**Computed change in volume per atom, substitution energy, distance to the site's neighbours and density of states near the Fermi level across point defects in crystals that contain aluminium**

So far, 16 point defects in crystals that contain aluminium have been calculated with r2SCAN in VASP 6.6.1, and their change in volume per atom, substitution energy, distance to the site's neighbours and density of states near the Fermi level are listed in the table.

```
crystal    crystal structure                      defect  change in volume (%)  substitution energy (eV)  mean distance to neighbours (Å)  DOS within 0.4 eV of the Fermi level (states/eV per atom)
AlIr               CsCl type  Mn-doped, cell of 32 atoms                 -0.89                     1.111                            2.513                                                       0.12
Al5Mo                 P6_322  Ga-doped, cell of 36 atoms                  0.08                     0.458                            2.783                                                       0.19
TiTaAl6               P4/mmm  Sn-doped, cell of 32 atoms                  1.26                     0.817                            2.882                                                       0.26
LaAl6                 P4/nbm  Ba-doped, cell of 28 atoms                  2.11                     1.502                            3.316                                                       0.27
MnAl12                  Im-3  Ge-doped, cell of 26 atoms                  0.21                     0.471                            2.775                                                       0.28
Al5Ni2              P6_3/mmc  Ag-doped, cell of 28 atoms                  3.33                     2.709                            2.581                                                       0.31
TiAl6Mo               P4/mmm  Ge-doped, cell of 32 atoms                 -0.06                     0.248                            2.777                                                       0.32
Al4NiCu                 P3m1  Hg-doped, cell of 24 atoms                  2.10                     1.321                            2.702                                                       0.35
Al4CuIr                 I422  Ga-doped, cell of 24 atoms                  0.13                     0.378                            2.960                                                       0.37
Ti4AlGeC2              P-6m2  As-doped, cell of 32 atoms                 -0.06                    -0.270                            2.900                                                       0.39
BaAl9Fe2              P6/mmm  Ni-doped, cell of 24 atoms                 -0.23                    -1.349                            2.475                                                       0.41
ScAl2            cubic Laves  Si-doped, cell of 24 atoms                 -1.11                    -0.007                            2.656                                                       0.46
TiAl3             Cu3Au type  Nb-doped, cell of 32 atoms                  0.16                     0.366                            2.812                                                       0.52
AlRe3                   Cmcm  Ga-doped, cell of 24 atoms                  0.19                     0.319                            2.675                                                       0.61
ThAl2            cubic Laves  Ge-doped, cell of 24 atoms                 -0.28                     0.033                            2.886                                                       0.72
Al7CuRu8              I4/mmm  Zn-doped, cell of 32 atoms                  0.08                     1.802                            2.585                                                       0.82
```

Where the change in volume per atom is larger, the substitution energy is usually higher too. Against this trend, Ga-doped AlRe3 has a larger change in volume per atom than Mn-doped AlIr (0.19 % and -0.89 %), but its substitution energy of 0.319 eV is lower than the 1.111 eV of Mn-doped AlIr. For change in volume per atom, the range runs from -1.11 % for Si-doped ScAl2 up to 3.33 % for Ag-doped Al5Ni2. Here the defects carry no charge, and the energies assume exchange of atoms with the pure elements.